The Fermi velocity and density of states near the Fermi level listed here for 7 crystals of space group P4/mmm are calculated values. We obtained them with RPBE in VASP. The structures used here are not relaxed with the same method. They were relaxed earlier with PBEsol. Keep in mind that the mean atomic mass is fixed by the formula alone and is not a calculated result.

<table>
<tr><th>crystal</th><th>mean Fermi velocity (×10⁵ m/s)</th><th>mean atomic mass (u)</th><th>DOS within 0.2 eV of the Fermi level (states/eV per atom)</th></tr>
<tr><td>ZnNi</td><td>7.29</td><td>62.04</td><td>0.295</td></tr>
<tr><td>SrZn2Ag</td><td>5.16</td><td>81.56</td><td>0.534</td></tr>
<tr><td>FeNi</td><td>4.71</td><td>57.27</td><td>0.600</td></tr>
<tr><td>Al2CoRu</td><td>3.95</td><td>53.49</td><td>0.548</td></tr>
<tr><td>CoCu3</td><td>3.78</td><td>62.39</td><td>0.709</td></tr>
<tr><td>TiTaRu2</td><td>3.31</td><td>107.74</td><td>0.772</td></tr>
<tr><td>HfFe2W</td><td>3.24</td><td>118.50</td><td>0.767</td></tr>
</table>

The Fermi velocity and the density of states near the Fermi level mostly move in opposite directions: a higher Fermi velocity usually comes with a lower density of states near the Fermi level. Compare FeNi with Al2CoRu. Although FeNi has the higher Fermi velocity (4.71 ×10⁵ m/s, against 3.95 ×10⁵ m/s), its density of states near the Fermi level of 0.600 states/eV per atom is higher than the 0.548 states/eV per atom of Al2CoRu. Of the crystals listed, TiTaRu2 has the highest density of states near the Fermi level (0.772 states/eV per atom) and ZnNi the lowest (0.295 states/eV per atom).